This table collects our r2SCAN results for the defect formation energy and density of states near the Fermi level of 15 point defects in crystals that contain tungsten. We run all calculations in GPAW 26.7.0.

```
crystal    crystal structure                                                             defect  defect formation energy (eV)  DOS within 0.4 eV of the Fermi level (states/eV per atom)
NbWSi2C4                P3m1                         Si vacancy (site 1 of 2), cell of 31 atoms                           6.0                                                      0.386
TaWSi4                  Cmmm                                 Si-on-W antisite, cell of 36 atoms                           4.2                                                      0.215
WMo3Si8                 C2/m                         Si vacancy (site 2 of 4), cell of 35 atoms                           3.0                                                      0.306
W2B                   I4/mcm                                        W vacancy, cell of 23 atoms                           2.7                                                      0.463
TaWMo2P4                Amm2                         Mo vacancy (site 1 of 2), cell of 23 atoms                           2.2                                                      0.330
Hf3Al2WC2               P3m1                                   W interstitial, cell of 33 atoms                           2.1                                                      0.392
TaWMoSi6                  Cm  Ta-on-Si antisite (next to 3 Mo, 5 Si and 2 Ta), cell of 27 atoms                           2.0                                                      0.207
WMoN2               P6_3/mmc                                        N vacancy, cell of 31 atoms                           1.7                                                      0.366
Al5CuWMo              P4/mmm                                 Al-on-W antisite, cell of 32 atoms                           1.7                                                      0.274
NbWC2                  P-6m2                                 W-on-Nb antisite, cell of 32 atoms                           1.6                                                      0.350
TiW                CsCl type                                        W vacancy, cell of 31 atoms                           1.6                                                      1.386
NbAlWC                P6_3mc                                 Al-on-W antisite, cell of 32 atoms                           0.7                                                      0.404
WMoSi2Ge2               P4mm   Ge-on-Si antisite (next to 5 Ge, 4 Mo and 1 W), cell of 24 atoms                           0.5                                                      0.150
W2MoC3                 P-6m2                                 W-on-Mo antisite, cell of 24 atoms                          -0.1                                                      0.158
TaNb2AlW4             P4/mmm                                 W-on-Al antisite, cell of 32 atoms                          -1.0                                                      0.756
```

- We find no clear link between defect formation energy and density of states near the Fermi level here.
- Of all entries, the W vacancy in TiW shows the highest density of states near the Fermi level (1.386 states/eV per atom) and the Ge-on-Si antisite in WMoSi2Ge2 the lowest density of states near the Fermi level (0.150 states/eV per atom).
- Among the crystals that contain molybdenum, 7 in all, the mean density of states near the Fermi level is 0.256 states/eV per atom. For the rest it is 0.544 states/eV per atom.

The defects carry no charge, and the energies assume exchange of atoms with the pure elements.